# Crystals that contain selenium: densities of states near the Fermi level

The table contains 12 crystals that contain selenium together with their densities of states near the Fermi level, which were calculated with LAK in VASP. The atomic positions and cell shapes came from an earlier relaxation with r2SCAN+rVV10. The column with the mean atomic mass was added from the formulas and was not an output of the calculations.

| crystal | DOS within 0.2 eV of the Fermi level (states/eV per atom) | mean atomic mass (u) |
|---|---|---|
| Re2TeSe3 (P3m1) | 0.96 | 122.82 |
| Se2C (CdI2 type) | 0.57 | 56.65 |
| VWSe2S2 (P3m1) | 0.55 | 76.14 |
| Sn2TeSe3 (P3m1) | 0.48 | 100.32 |
| ReSnTe2Se2 (Pm) | 0.42 | 119.68 |
| NbWSe4 (Cm) | 0.42 | 98.77 |
| TaPt2Te3Se3 (P3m1) | 0.40 | 132.31 |
| PtReTe2Se2 (Pm) | 0.40 | 132.41 |
| WSeS (P6_3mc) | 0.32 | 98.29 |
| TiWSe2S2 (P3m1) | 0.29 | 75.63 |
| ZrWSe2S2 (P3m1) | 0.29 | 82.85 |
| HfWSe2S2 (P3m1) | 0.26 | 97.40 |

No clear relation between density of states near the Fermi level and mean atomic mass could be seen in this table. Re2TeSe3 had the highest density of states near the Fermi level of all the crystals, 0.96 states/eV per atom, whereas the density of states near the Fermi level of HfWSe2S2 was the lowest, 0.26 states/eV per atom.

Whether each of these crystals can be made was not shown by these calculations, and a few of them exist only on paper.